Below are the shear modulus, density of states near the Fermi level and transverse speed of sound for 15 crystals that contain niobium. All values come from PBEsol calculations that I ran in the unnamed plane-wave code.

\begin{tabular}{lrrrr}
\hline
crystal & structure & shear modulus (GPa) & DOS within 0.2 eV of the Fermi level (states/eV per atom) & transverse speed of sound (km/s) \\
\hline
Nb3Co2Cu & P4/mmm & 54.8 & 1.0 & 2.445 \\
NbMoSi & Fmmm & 111.4 & 0.8 & 3.736 \\
TaNbMo2 & P4/mmm & 90.0 & 0.6 & 2.754 \\
NbVC2 & P4/mmm & 216.9 & 0.5 & 5.581 \\
NbVBC & R3m & 170.8 & 0.5 & 5.051 \\
TiNb2MoN4 & P3m1 & 216.4 & 0.4 & 5.240 \\
TiNb2GeC4 & P3m1 & 46.7 & 0.4 & 2.888 \\
TiNbSi4 & Amm2 & 101.9 & 0.4 & 4.556 \\
HfTaNbN3 & I4mm & 131.2 & 0.4 & 3.222 \\
HfTi2NbN4 & P4/mmm & 183.1 & 0.4 & 4.619 \\
HfNbCN & P4/mmm & 191.3 & 0.4 & 4.173 \\
ZrNb2CN2 & Imm2 & 171.0 & 0.3 & 4.663 \\
NbAl2W5 & P-4m2 & 141.4 & 0.3 & 3.141 \\
Nb4MoCN4 & P3m1 & 213.6 & 0.2 & 5.047 \\
Nb2S5 & C2/m & 12.8 & 0.1 & 2.131 \\
\hline
\end{tabular}

In general, a higher transverse speed of sound goes with a higher shear modulus in this set, with some exceptions. I find that NbVBC and HfNbCN break the tendency. NbVBC has the higher transverse speed of sound (5.051 km/s to 4.173 km/s), while its shear modulus, 170.8 GPa, is lower than that of HfNbCN, 191.3 GPa. NbVC2 has the highest shear modulus in the table, at 216.9 GPa, and Nb2S5 the lowest shear modulus, at 12.8 GPa. The 6 crystals that contain nitrogen have a mean shear modulus of 184.4 GPa. For the others the mean is 105.2 GPa.